Calculated band gap, static permittivity and elastic constant C44 of crystals that contain oxygen

Below, the band gap, static permittivity and elastic constant C44 are listed for 7 crystals that contain oxygen. These values were obtained from calculations with r2SCAN in the unnamed code.

| crystal | structure | band gap (eV) | static relative permittivity | C44 (GPa) |
|---|---|---|---|---|
| AlBO3 | R-3c | 6.855 | 8 | 120 |
| Al3GaO6 | R-3 | 5.734 | 10 | 92 |
| YCuO2 | R-3m | 2.919 | 10 | 15 |
| AlGaO3 | R3c | 4.806 | 12 | 116 |
| ZnGeO3 | R-3 | 3.195 | 14 | 30 |
| Y2O3 | R-3c | 5.057 | 15 | 68 |
| BaZrO3 | cubic perovskite | 3.732 | 54 | 91 |

The highest elastic constant C44 in the table is found for AlBO3 (120 GPa), and the lowest for YCuO2 (15 GPa). The band gap and the elastic constant C44 broadly rise together: the crystals with a larger band gap mostly have a higher elastic constant C44. This does not hold for Al3GaO6 and AlGaO3. The band gap of Al3GaO6 is larger (5.734 eV against 4.806 eV), but its elastic constant C44 is lower, at 92 GPa against 116 GPa. A mean elastic constant C44 of 109 GPa is found for the 3 crystals that contain aluminium, compared with 51 GPa for the rest.